Crystals of four elements, calculated volume per atom, density and formation energy

Calculations with PBEsol in the unnamed plane-wave code gave volume per atom, density and formation energy for 8 crystals of four elements, as tabulated below. These calculations do not show whether all of these crystals can be made. Some exist only on paper.

\begin{tabular}{lrrr}
\hline
crystal & volume per atom (Å³) & density (g/cm³) & formation energy (eV/atom) \\
\hline
Al3PtRhRu (P4mm) & 13.47 & 9.86 & -0.95 \\
CaSc2NbO6 (R32) & 12.12 & 4.37 & -2.98 \\
TiCo4Ni3Si4 (Pm) & 10.94 & 7.23 & -0.56 \\
BaSrCuO3 (Pmmn) & 15.33 & 6.07 & -2.10 \\
ZrSn2Pb3O9 (P4mm) & 13.95 & 8.68 & -1.81 \\
ZrNbMo2N4 (P2/m) & 10.50 & 8.55 & -0.96 \\
Ta2VWC2 (P3m1) & 12.56 & 13.68 & -0.49 \\
In3Ag3AuSb (Pmm2) & 21.05 & 9.73 & -0.01 \\
\hline
\end{tabular}

- Ta2VWC2 has the highest density, 13.68 g/cm³, and CaSc2NbO6 the lowest, 4.37 g/cm³.
- Formation energy generally follows density: crystals whose density is higher mostly have a higher formation energy.
- ZrSn2Pb3O9 and TiCo4Ni3Si4 do not fit this pattern. Density is higher for ZrSn2Pb3O9 (8.68 g/cm³ against 7.23 g/cm³), while its formation energy is lower (-1.81 eV/atom against -0.56 eV/atom).
- The 3 entries that contain oxygen have an average density of 6.37 g/cm³, compared with 9.81 g/cm³ for all other entries.